Results for crystals that contain bismuth: elastic constant C12, minimum optical phonon frequency and longitudinal speed of sound

Listed below are 14 crystals that contain bismuth together with their elastic constant C12, minimum optical phonon frequency and longitudinal speed of sound, as calculated with MACE-MPA-0 using MACE.

| crystal | structure | C12 (GPa) | min. optical phonon at Γ (cm⁻¹) | longitudinal speed of sound (km/s) |
|---|---|---|---|---|
| CaLaBi2O6 | Fm-3m | 36 | -292 | 4.659 |
| Na3Bi2PS6 | P-3m1 | 26 | -244 | 4.178 |
| CaLiBi | half-Heusler | 21 | 157 | 3.246 |
| LaIn2BiO6 | P-3m1 | 100 | 41 | 5.149 |
| Sc3BiO6 | R3 | 124 | 120 | 6.437 |
| AlFeBi2O6 | R3 | 106 | 77 | 4.591 |
| Si2Bi2O7 | Fd-3m | 156 | -62 | 6.477 |
| ScRu2BiO6 | R3 | 155 | 109 | 5.455 |
| BiSb7 | R3m | 24 | 39 | 2.863 |
| InAu2BiO4 | P-3m1 | 67 | 32 | 3.639 |
| PtBi2 | I4/mmm | 57 | 33 | 2.024 |
| Lu2BiSb | R-3m | 32 | 83 | 3.234 |
| TiCoBi | half-Heusler | 102 | 210 | 4.878 |
| CsNa2Bi | Heusler | 13 | 46 | 2.740 |

Crystals with a higher elastic constant C12 tend to have a higher longitudinal speed of sound as well. The trend does not hold for PtBi2 and CaLiBi. Although the elastic constant C12 of PtBi2 is higher, at 57 GPa compared with 21 GPa, its longitudinal speed of sound is lower: 2.024 km/s against 3.246 km/s. The 7 crystals that contain oxygen have a mean longitudinal speed of sound of 5.201 km/s, while the others average 3.309 km/s. The highest longitudinal speed of sound in the table belongs to Si2Bi2O7 (6.477 km/s), the lowest to PtBi2 (2.024 km/s). Where the table shows a negative phonon frequency, the mode is imaginary. This implies that the structure is not a stable one as it stands.